**Computed volumes per atom for crystals with the half-Heusler structure**

This table contains volumes per atom of 13 crystals with the half-Heusler structure, computed at the CHGNet 0.3.0 level with the chgnet package. The mean atomic mass is not a calculated result. It follows directly from the chemical formula.

```
crystal  mean atomic mass (u)  volume per atom (Å³)
TiPtSi                   90.3                  17.0
LiZnAs                   49.1                  17.8
ErAuSn                  161.0                  25.1
ScAuSn                  120.2                  23.1
ZrSO                     46.4                  16.1
LiZnP                    34.4                  15.7
MnPtSb                  123.9                  20.4
HfSO                     75.5                  15.8
MoSO                     48.0                  14.4
TiSO                     32.0                  13.5
ZrNiSn                   89.5                  19.5
YPtBi                   164.3                  25.8
ScNiBi                  104.2                  20.5
```

Where the volume per atom is larger, the mean atomic mass is usually higher too. Not all crystals follow this pattern. For LiZnAs, the volume per atom is 17.8 Å³ and thus larger than the 17.0 Å³ of TiPtSi, while the mean atomic mass of LiZnAs (49.1 u) is lower than that of TiPtSi (90.3 u).